Calculated densities of states near the Fermi level of crystals of space group C2/m that contain germanium

Listed here are densities of states near the Fermi level for 7 crystals of space group C2/m that contain germanium. They were obtained from calculations with SIESTA at the PBE level. Structures were taken from a prior relaxation with PBEsol. The column of mean atomic mass is included for reference and is determined by composition alone.

| crystal | DOS within 0.2 eV of the Fermi level (states/eV per atom) | mean atomic mass (u) |
|---|---|---|
| Pt4SiGe | 0.25 | 146.84 |
| CaZrNi4Ge4 | 0.70 | 65.66 |
| GeSn3 | 0.44 | 107.19 |
| WSiGe | 0.16 | 94.85 |
| Ge4C | 0.07 | 60.51 |
| TaMoSi2Ge2 | 0.28 | 79.72 |
| CoGe | 0.56 | 65.78 |

The highest density of states near the Fermi level in the table belongs to CaZrNi4Ge4 (0.70 states/eV per atom), the lowest to Ge4C (0.07 states/eV per atom). No clear dependence of the mean atomic mass on the density of states near the Fermi level can be read from the table.